Computed bulk modulus and Young's modulus in crystals of space group Cm

In this table you will find 9 crystals of space group Cm. I computed their bulk modulus and Young's modulus with MACE-MPA-0, running MACE.

```json
[
  {"crystal": "AlGaIn6Te7S", "bulk modulus (GPa)": 18.59, "Young's modulus (GPa)": 27.7},
  {"crystal": "AlGa3Sb3As", "bulk modulus (GPa)": 50.83, "Young's modulus (GPa)": 67.5},
  {"crystal": "Zn4B3SbO10", "bulk modulus (GPa)": 61.57, "Young's modulus (GPa)": 70.5},
  {"crystal": "Al2Ga4SbPN4", "bulk modulus (GPa)": 62.25, "Young's modulus (GPa)": 75.7},
  {"crystal": "Sc4HfSi2GeO14", "bulk modulus (GPa)": 125.44, "Young's modulus (GPa)": 125.1},
  {"crystal": "Si5Ge2C3", "bulk modulus (GPa)": 130.45, "Young's modulus (GPa)": 152.7},
  {"crystal": "NbSiC2", "bulk modulus (GPa)": 149.45, "Young's modulus (GPa)": 154.0},
  {"crystal": "TiNb2Mo5", "bulk modulus (GPa)": 253.09, "Young's modulus (GPa)": 217.4},
  {"crystal": "Hf2Ta3MoC6", "bulk modulus (GPa)": 337.25, "Young's modulus (GPa)": 545.8}
]
```

The Young's modulus ranges from 27.7 GPa for AlGaIn6Te7S up to 545.8 GPa for Hf2Ta3MoC6. Not a single crystal would change its place if we sorted the table by Young's modulus instead of bulk modulus.